The table below lists the bulk modulus and minimum optical phonon frequency of 10 crystals that contain manganese, calculated with MACE-MPA-0 in MACE 0.3.16. The mean atomic mass is not a result of the calculations. It follows directly from the chemical formula.

```
crystal             bulk modulus (GPa)  mean atomic mass (u)  min. optical phonon at Γ (cm⁻¹)
Li3LaMn2 (P6/mmm)                   35                  44.9                            82.67
VMnCoS4 (Imma)                      72                  41.9                            45.31
Mn2Si5 (P4/mmm)                    149                  35.8                            48.80
MnFeNiPd (Pmmm)                    150                  69.0                           147.36
MnMoN (I-4m2)                      156                  55.0                           124.81
MnNi4Pd2Pt (Pmmm)                  183                  87.2                            96.44
VMnBe (Ama2)                       184                  38.3                            77.67
MnFeNi5Pt (Pmmm)                   202                  74.9                           115.02
MnNiRuGe (F-43m)                   203                  71.8                           169.80
MnPd2Pt2Ru3 (Pmmm)                 234                 120.1                            88.67
```

The bulk modulus is highest for MnPd2Pt2Ru3 and lowest for Li3LaMn2, at 234 GPa and 35 GPa respectively. As a rule, though not without exception, a crystal with a higher bulk modulus also has a higher mean atomic mass.

An exception: VMnBe has a higher bulk modulus than MnFeNiPd (184 GPa and 150 GPa), but the mean atomic mass of VMnBe, 38.3 u, is lower than that of MnFeNiPd, 69.0 u. For the 3 entries that contain platinum, the bulk modulus averages 206 GPa. For all other entries it averages 136 GPa.